### Results for crystals of space group R3m that contain tellurium: band gap and elastic constant C11

The table lists the band gap and elastic constant C11 of 7 crystals of space group R3m that contain tellurium, calculated with PBEsol in VASP.

| crystal | band gap (eV) | C11 (GPa) |
|---|---|---|
| MgZnCd3Te5 | 0.8 | 64.26 |
| Tl3SbTe3 | 0.2 | 27.99 |
| ZnTe | 1.3 | 85.39 |
| Zn4CdTe2Se3 | 0.0 | 85.05 |
| Mg2BeCd2Te5 | 1.4 | 60.72 |
| GeSnTeSe | 0.2 | 96.16 |
| ZnBeTeS | 0.8 | 100.62 |

The largest band gap in the table belongs to Mg2BeCd2Te5 (1.4 eV), the smallest to Zn4CdTe2Se3 (0.0 eV). Across the table, knowing the band gap of a crystal says little about its elastic constant C11. Measured band gaps are usually larger than those obtained with PBEsol.